### Table of density and band gap for crystals that contain cadmium

Here I collect 11 crystals that contain cadmium and give their density and band gap, each calculated with revPBE+D3(BJ) using SIESTA.

\begin{tabular}{lrrr}
\hline
crystal & structure & density (g/cm³) & band gap (eV) \\
\hline
CdHg2Te3 & Imm2 & 7.143 & 0.00 \\
Cd5HgTeSe2S3 & Pm & 5.726 & 0.39 \\
Cd5HgTe2SeS3 & Pm & 5.798 & 0.42 \\
Cd5HgSe3S3 & Pm & 5.641 & 0.74 \\
CdTe & wurtzite & 5.787 & 0.99 \\
Cd2SeS & P3m1 & 5.207 & 1.01 \\
CsCdCl3 & cubic perovskite & 3.896 & 1.89 \\
KCdCl3 & cubic perovskite & 2.994 & 1.99 \\
Mg3CdSe4 & P-43m & 3.937 & 2.38 \\
Al2CdS4 & spinel & 3.660 & 2.68 \\
Mg3CdS4 & P-43m & 2.851 & 3.09 \\
\hline
\end{tabular}

Crystals with a larger band gap mostly have a lower density. Cd5HgTe2SeS3 and Cd5HgTeSe2S3 go against this: with 0.42 eV against 0.39 eV, Cd5HgTe2SeS3 has the larger band gap, while its density (5.798 g/cm³) is higher than that of Cd5HgTeSe2S3 (5.726 g/cm³).